# Table of sheets that contain sulfur with ionisation energy, band gap and electron affinity

This table covers 12 sheets that contain sulfur. For each crystal it gives the ionisation energy, band gap and electron affinity. The values come from calculations with SCAN in VASP. The crystal structures were relaxed beforehand with PBEsol.

```
crystal     ionisation energy (eV)  band gap (eV)  electron affinity (eV)
GeSnSe3S                       6.1          0.470                   5.659
Hf4TiSnS12                     6.6          0.767                   5.855
BiSbS3                         6.0          0.843                   5.174
Hf2TiSnS8                      6.6          0.946                   5.690
ZrPtS4                         6.2          1.084                   5.124
Ge2SeS                         4.4          1.202                   3.232
GeSnS4                         6.8          1.231                   5.543
ZrPtSn2S8                      6.8          1.417                   5.358
GeS                            4.6          1.464                   3.173
PtSnS4                         6.4          1.578                   4.794
Hf4PtSnS12                     6.6          1.659                   4.974
W2MoS6                         6.0          1.951                   4.029
```

W2MoS6 has the largest band gap, with 1.951 eV. GeSnSe3S has the smallest, with 0.470 eV. Crystals with a larger electron affinity mostly have a smaller band gap. Not every pair follows the trend. For Hf4PtSnS12, the electron affinity is 4.974 eV and the band gap is 1.659 eV. For Ge2SeS, they are 3.232 eV and 1.202 eV. So Hf4PtSnS12 has the larger electron affinity but the larger band gap.